## Calculated minimum optical phonon frequency and minimum direct gap for crystals of two elements

The table lists the minimum optical phonon frequency and minimum direct gap of 7 crystals of two elements, calculated with vdW-DF-cx in SIESTA 5.4.2.

\begin{tabular}{lrr}
\hline
crystal & min. optical phonon at Γ (cm⁻¹) & minimum direct gap (eV) \\
\hline
WO3 (P6/mmm) & -272.8 & 1.3 \\
LiI (wurtzite) & 24.7 & 4.5 \\
K3Sb (P6\_3/mmc) & 44.2 & 0.5 \\
BaSe3 (P-42\_1m) & 61.4 & 1.1 \\
GaP (wurtzite) & 70.5 & 1.3 \\
Si5Sn (Imm2) & 85.5 & 0.6 \\
BP (wurtzite) & 207.2 & 2.7 \\
\hline
\end{tabular}

The minimum direct gap does not follow the minimum optical phonon frequency in any clear way here. Of all entries, LiI has the largest minimum direct gap (4.5 eV) and K3Sb the smallest minimum direct gap (0.5 eV).

Read a negative phonon frequency in this table as an imaginary one. An imaginary frequency means that this form of the structure is not stable.